So what we're looking at is change in volume per atom and maximum gap near the Fermi level for 10 point defects in crystals that contain silicon, all calculated with HSE06 in VASP 6.6.1.

| crystal | crystal structure | defect | change in volume (%) | max. gap near the Fermi level (eV) |
|---|---|---|---|---|
| Cu2HgSiTe4 | I-42m | Cd-doped, cell of 40 atoms | 0.092 | 1.0 |
| Sc2Si2O7 | C2/m | Y-doped, cell of 33 atoms | 1.615 | 6.5 |
| Ag2HgSiTe2Se2 | C2 | Li-doped, cell of 32 atoms | -1.165 | 0.9 |
| SiO2 | rutile | 25% H | 12.780 | 3.4 |
| Si | Cmcm | Mo-doped, cell of 36 atoms | 1.198 | 0.8 |
| ZnSiO3 | R3m | 4.76% N | 0.253 | 2.8 |
| Si3N4 | Fd-3m | 16.7% Sb | 11.094 | 3.3 |
| MgSiP2 | I-42d | Sb-doped, cell of 64 atoms | 1.153 | 1.9 |
| Si2N2O | Cmc2_1 | 25% Ru | 6.442 | 2.4 |
| SiC | P6_3mc | 3.12% In | 1.563 | 1.8 |

Among these crystals, SiO2 with 25% H has the largest change in volume per atom, 12.780 %, while Li-doped Ag2HgSiTe2Se2 has the smallest, -1.165 %. If you sort by maximum gap near the Fermi level, you'll see that the change in volume per atom mostly goes up along with it, so a larger maximum gap near the Fermi level tends to come with a larger change in volume per atom. Against the trend, ZnSiO3 with 4.76% N has a larger maximum gap near the Fermi level than SiC with 3.12% In, 2.8 eV against 1.8 eV, and a change in volume per atom that is smaller, 0.253 % against 1.563 %.